The maximum zone-centre phonon frequency without LO shift and shear modulus of crystals that contain silicon

Calculations with PET-OMat-S in UPET gave the maximum zone-centre phonon frequency without LO shift and shear modulus of 13 crystals that contain silicon. These values are collected in the table.

```
crystal    structure  max. phonon at Γ, no LO shift (cm⁻¹)  shear modulus (GPa)
NbW3Si7Ge         Cm                                412.86               146.96
TiSiO4          Cmmm                                830.09               143.30
HfVSi8C10         Cm                                836.81               114.66
Cr3SiO8         Pmmm                                742.84               102.65
Ti3MoSi4          Pm                                445.89                93.22
ZrTi2WSi4         Pm                                439.84                92.98
Mg2SiSnN4        I-4                                745.06                75.47
NiMoSi2         P2_1                                423.24                71.92
NbSi2C3        I-4m2                                765.12                63.26
Ti8Si7Ge        Pmmm                                380.39                53.18
NiPdIrSi6       Imm2                                383.46                22.92
CdSiAs2          R3m                                381.42                14.39
PdIrSi2       P4/mmm                                351.64                13.23
```

Crystals with a higher maximum zone-centre phonon frequency without LO shift mostly have a higher shear modulus as well. Check NbSi2C3 and NbW3Si7Ge for yourself. NbSi2C3 has the higher maximum zone-centre phonon frequency without LO shift (765.12 cm⁻¹, against 412.86 cm⁻¹ for NbW3Si7Ge), yet its shear modulus (63.26 GPa) is lower than that of NbW3Si7Ge (146.96 GPa). For NbW3Si7Ge, the shear modulus is 146.96 GPa. No other crystal here reaches that. At the other end stands PdIrSi2, with 13.23 GPa.